Calculated density and minimum direct gap of crystals that contain nitrogen

For 8 crystals that contain nitrogen, the table lists the density and minimum direct gap as computed with AM05. I ran all calculations in SIESTA 5.4.2.

```
crystal,structure,density (g/cm³),minimum direct gap (eV)
NbN,I4_1md,8.32,0.62
YAlN2,P3m1,4.23,2.54
Cs2PNO6,Pm,2.95,3.05
ZrNF,half-Heusler,5.97,3.71
AlN,wurtzite,3.24,4.24
ScAl2In3N6,P31m,5.35,1.39
YGaN2,P3m1,5.27,1.61
Ga2InN3,Imm2,6.39,0.76
```

I observe a tendency for the density to decrease as the minimum direct gap increases, with some exceptions. An exception: ZrNF has a larger minimum direct gap than YAlN2 (3.71 eV against 2.54 eV), yet its density of 5.97 g/cm³ is higher than the 4.23 g/cm³ of YAlN2.